**Elastic constant C44, volume per atom and Young's modulus of crystals that contain phosphorus, calculated**

The table gives elastic constant C44, volume per atom and Young's modulus of 16 crystals that contain phosphorus. These are calculated values, obtained with MACE-MPA-0+D3(BJ) in MACE 0.3.16.

```
crystal        structure  C44 (GPa)  volume per atom (Å³)  Young's modulus (GPa)
In5Sb2AsP2           R3m         15                  29.8                     49
BiPTe2              P3m1         19                  28.2                     39
In6SbAs2P3          P3m1         18                  28.1                     57
SrCaPCl           P4/mmm         22                  26.5                     75
CaMgPI               R3m         14                  25.7                     57
Ga2In3As3P2          R3m         22                  25.3                     67
Al3In2As3P2          R3m         25                  23.7                     80
Al4SbAsP2            R3m         32                  22.5                     91
Al2GaInP4          P-4m2         54                  21.5                    105
AlGa4P5            I-4m2         53                  20.2                    105
GaP          zinc blende         50                  20.2                    102
GaBSbP              P3m1         30                  19.3                    103
Ga3BP4               R3m         39                  17.9                    111
NbP               I4_1md        112                  15.1                    317
B2PN               P-6m2         12                  11.6                    133
Li2TaPO6             R-3        149                   9.0                    297
```

The Young's modulus of NbP is the highest in the set (317 GPa). The Young's modulus of BiPTe2 is the lowest (39 GPa). Sorting by Young's modulus roughly reverses the order by volume per atom. A higher Young's modulus mostly means a smaller volume per atom. The trend fails for Al2GaInP4 and GaP. Of the two, Al2GaInP4 has the higher Young's modulus, at 105 GPa against 102 GPa. Yet its volume per atom of 21.5 Å³ is larger than the 20.2 Å³ of GaP.